The table below lists the volume per atom, net spin moment per atom, Fermi velocity and formation energy of 7 crystals of the CsCl type, calculated at the PBEsol level with VASP 6.6.1.

```
crystal,volume per atom (Å³),net moment per atom (μB),mean Fermi velocity (×10⁵ m/s),formation energy (eV/atom)
ZnFe,11.9,0.97,2.845,0.12
CoRu,12.0,0.76,3.143,0.35
CoOs,12.2,0.70,3.017,0.40
CoMo,13.0,0.90,2.892,0.28
FePd,13.5,1.69,2.757,0.11
VPt,14.6,0.93,3.054,-0.20
ScV,18.7,1.66,2.789,0.40
```

There is a general tendency for the net spin moment per atom to be smaller where the Fermi velocity is higher. This does not hold for every pair. CoRu has the higher Fermi velocity (3.143 ×10⁵ m/s against 3.017 ×10⁵ m/s for CoOs), yet its net spin moment per atom is larger: 0.76 μB against 0.70 μB. For the 3 entries that contain cobalt, the mean Fermi velocity is 3.017 ×10⁵ m/s. The remaining entries have a mean of 2.861 ×10⁵ m/s.